Listed here are 11 crystals of space group Imm2 together with their shear modulus and volume per atom. The values were computed with MACE-MPA-0 in MACE.

| crystal | shear modulus (GPa) | volume per atom (Å³) |
|---|---|---|
| Cd5TeSeS3 | 13.73 | 28.9 |
| V4GeSnC4 | 20.59 | 14.0 |
| Zn2HgSe2S | 20.85 | 24.7 |
| GePb3C2 | 25.60 | 22.3 |
| AlIn4AsP4 | 29.90 | 25.9 |
| AlGa2As3 | 34.10 | 23.5 |
| ScGa2InO6 | 72.06 | 11.7 |
| Al2CoNi | 86.54 | 11.8 |
| TaNbAsP | 112.62 | 16.5 |
| ZrHfTiN3 | 129.34 | 11.3 |
| Fe3NiB4 | 140.57 | 7.8 |

Of all entries, Fe3NiB4 has the highest shear modulus (140.57 GPa) and Cd5TeSeS3 the lowest (13.73 GPa). In general, the volume per atom is smaller where the shear modulus is higher. Compared with V4GeSnC4, AlIn4AsP4 has a higher shear modulus, 29.90 GPa against 20.59 GPa. Its volume per atom, however, is larger: 25.9 Å³ against 14.0 Å³. V4GeSnC4 and Zn2HgSe2S have nearly the same shear modulus (20.59 GPa and 20.85 GPa) but clearly different values of volume per atom (14.0 Å³ and 24.7 Å³).